This entry gives the calculated net spin moment per atom, density of states near the Fermi level and degree of spin polarisation near the Fermi level for 8 crystals that contain nickel, obtained with rMS-RPBEl in VASP. A separate method, PBEsol, supplies the relaxed crystal structures used here. The formula of each crystal fixes its mean atomic mass, so this column is not a calculated result.

| crystal | net moment per atom (μB) | DOS within 0.2 eV of the Fermi level (states/eV per atom) | degree of spin polarisation (%) | mean atomic mass (u) |
|---|---|---|---|---|
| MnAlNiIr (Pmmm) | 1.114 | 0.36 | 29.0 | 83.21 |
| MnAlNiAu (Pmmm) | 1.009 | 0.60 | 24.2 | 84.40 |
| SrVNiAs2 (I-4m2) | 0.233 | 0.42 | 38.6 | 69.42 |
| SrMnNiAs2 (I-4m2) | 0.607 | 0.47 | 59.1 | 70.22 |
| MnAlNiRh (Pmmm) | 1.138 | 0.33 | 21.9 | 60.88 |
| FeCoNiPt (Pmmm) | 1.449 | 0.43 | 17.9 | 92.14 |
| Co2NiRh (Pmm2) | 1.279 | 0.74 | 34.2 | 69.87 |
| Ni2Pd (CdI2 type) | 0.607 | 1.20 | 71.4 | 74.60 |

- The net spin moment per atom and the degree of spin polarisation near the Fermi level mostly run in opposite directions: a larger net spin moment per atom usually comes with a lower degree of spin polarisation near the Fermi level.
- Against the trend, the degree of spin polarisation near the Fermi level of Co2NiRh is higher than that of MnAlNiAu, 34.2 % against 24.2 %, although its net spin moment per atom is larger, 1.279 μB against 1.009 μB.
- No crystal here exceeds FeCoNiPt in net spin moment per atom (1.449 μB), and none falls below SrVNiAs2 (0.233 μB).